For 11 crystals that contain hafnium, the formation energies were calculated with PBE+D3(BJ) in GPAW 26.7.0, and the results are collected below. The column with the mean atomic mass comes from the formula of each crystal, not from the calculations.

| crystal | structure | mean atomic mass (u) | formation energy (eV/atom) |
|---|---|---|---|
| HfSn3Te8 | P2/m | 130 | −0.274 |
| HfW3Te2Se6 | P3m1 | 122 | −0.542 |
| HfPt2Se5S | Cm | 111 | −0.688 |
| HfPtTeSe3 | Pm | 123 | −0.708 |
| HfTe2 | P6_3mc | 145 | −0.807 |
| HfWTeS3 | P-6m2 | 98 | −0.903 |
| ZrHfSn2Se4S4 | C2/m | 79 | −0.910 |
| HfSnSe2S2 | P-3m1 | 87 | −0.945 |
| Hf2W2Se3S5 | P3m1 | 93 | −0.976 |
| HfTi2SeS5 | P3m1 | 57 | −1.451 |
| HfCl3 | P6_3/mcm | 71 | −1.817 |

At −0.274 eV/atom, the formation energy of HfSn3Te8 is the highest in the table. At the other end stands HfCl3, whose formation energy of −1.817 eV/atom is the lowest. Crystals with a higher formation energy tend to have a higher mean atomic mass as well. HfW3Te2Se6 and HfTe2 provide a counterexample. The formation energy of HfW3Te2Se6 is higher (−0.542 eV/atom against −0.807 eV/atom), but the mean atomic mass of HfW3Te2Se6 is lower (122 u against 145 u). The 5 crystals that contain tellurium have a mean formation energy of −0.647 eV/atom, against −1.131 eV/atom for the others.